Lattice parameter a and formation energy of crystals of space group P-6c2 that contain fluorine

The table below lists the lattice parameter a and formation energy of 7 crystals of space group P-6c2 that contain fluorine, calculated with PBE+U in VASP 6.6.1. The mean atomic mass in the table is not a result of the calculations but follows directly from the formula.

| crystal | a (Å) | mean atomic mass (u) | formation energy (eV/atom) |
|---|---|---|---|
| CsZn3NiF9 | 7.47 | 40 | -2.60 |
| CsMnBe3F9 | 7.00 | 28 | -3.41 |
| RbMnBe3F9 | 6.87 | 24 | -3.41 |
| RbBe3CoF9 | 6.79 | 24 | -3.27 |
| KMnBe3F9 | 6.76 | 21 | -3.41 |
| RbBe3NiF9 | 6.75 | 24 | -3.27 |
| NaMnBe3F9 | 6.51 | 20 | -3.37 |

The largest lattice parameter a in the table is found for CsZn3NiF9 (7.47 Å), and the smallest lattice parameter a for NaMnBe3F9 (6.51 Å). A larger lattice parameter a mostly goes together with a higher mean atomic mass in this table. Exceptions exist, such as KMnBe3F9 compared with RbBe3NiF9. The lattice parameter a of KMnBe3F9 (6.76 Å) is larger than that of RbBe3NiF9 (6.75 Å), but its mean atomic mass (21 u) is lower than 24 u. A steady increase in lattice parameter a is seen when one element is replaced by the next one down its group: NaMnBe3F9 6.51 Å, KMnBe3F9 6.76 Å, RbMnBe3F9 6.87 Å, CsMnBe3F9 7.00 Å.